**Calculated band gap, density and effective hole mass of crystals that contain zinc**

Each row gives the calculated band gap, density and effective hole mass of one of 9 crystals that contain zinc (PBEsol, SIESTA 5.4.2).

```
crystal      structure  band gap (eV)  density (g/cm³)  hole mass (mₑ)
ZnCdHg2S4        P-42m            0.5              6.2             0.2
Zn2GaIn3Te8         C2            0.9              5.7             0.2
ZnPbSe2         P6_3mc            0.9              6.0             0.4
Mg3Zn3N4          P2/m            1.0              4.5             0.4
Na2Zn2O3        P2_1/c            1.2              4.2             0.7
TiZnN2           I-42d            1.7              4.9             1.0
MgZn4SeS4          R3m            1.7              3.9             0.4
Mg4Zn4Se3S5        R3m            1.9              3.5             0.5
Ca2ZnCl2O2      I4/mmm            2.2              3.7             0.7
```

At the extremes of density stand ZnCdHg2S4 with 6.2 g/cm³ and Mg4Zn4Se3S5 with 3.5 g/cm³. Crystals with a larger band gap mostly have a lower density. Compare TiZnN2 and Na2Zn2O3: the band gap is 1.7 eV against 1.2 eV, so larger for TiZnN2, but the density of TiZnN2, 4.9 g/cm³, is higher than the 4.2 g/cm³ of Na2Zn2O3.